Point defects in crystals that contain copper: calculated density of states near the Fermi level, distance to the site's neighbours and change in volume per atom

In the table below are the density of states near the Fermi level, distance to the site's neighbours and change in volume per atom of 6 point defects in crystals that contain copper. These values were not taken from elsewhere but calculated by us with PBEsol in VASP 6.6.1.

```json
[
  {"crystal": "NiCu", "crystal structure": "R-3m", "defect": "12.5% Au", "DOS within 0.4 eV of the Fermi level (states/eV per atom)": 1.21, "mean distance to neighbours (Å)": 2.5384, "change in volume (%)": 3.8},
  {"crystal": "KCu4Se3", "crystal structure": "P4/mmm", "defect": "Hf-doped, cell of 32 atoms", "DOS within 0.4 eV of the Fermi level (states/eV per atom)": 0.24, "mean distance to neighbours (Å)": 2.9895, "change in volume (%)": -6.4},
  {"crystal": "CuS", "crystal structure": "P6_3/mmc", "defect": "5.56% Br", "DOS within 0.4 eV of the Fermi level (states/eV per atom)": 0.38, "mean distance to neighbours (Å)": 2.5292, "change in volume (%)": 1.4},
  {"crystal": "Cu2NF", "crystal structure": "P-4m2", "defect": "12.5% C", "DOS within 0.4 eV of the Fermi level (states/eV per atom)": 0.34, "mean distance to neighbours (Å)": 1.8735, "change in volume (%)": -0.3},
  {"crystal": "Ti3CoCuRu", "crystal structure": "P4mm", "defect": "Sc-doped, cell of 24 atoms", "DOS within 0.4 eV of the Fermi level (states/eV per atom)": 0.91, "mean distance to neighbours (Å)": 2.8113, "change in volume (%)": 1.1},
  {"crystal": "Zn4Ni3Cu", "crystal structure": "I4/mmm", "defect": "16.7% Ag, +1.6% biaxial strain in the (001) plane", "DOS within 0.4 eV of the Fermi level (states/eV per atom)": 0.41, "mean distance to neighbours (Å)": 2.6336, "change in volume (%)": 3.2}
]
```

- There is a general tendency for the density of states near the Fermi level to be higher where the change in volume per atom is larger, even if not every crystal follows it.
- This tendency does not hold everywhere. CuS with 5.56% Br has a larger change in volume per atom than Sc-doped Ti3CoCuRu (1.4 % against 1.1 %), yet its density of states near the Fermi level of 0.38 states/eV per atom is lower than the 0.91 states/eV per atom of Sc-doped Ti3CoCuRu.
- The change in volume per atom ranges from -6.4 % for Hf-doped KCu4Se3 up to 3.8 % for NiCu with 12.5% Au.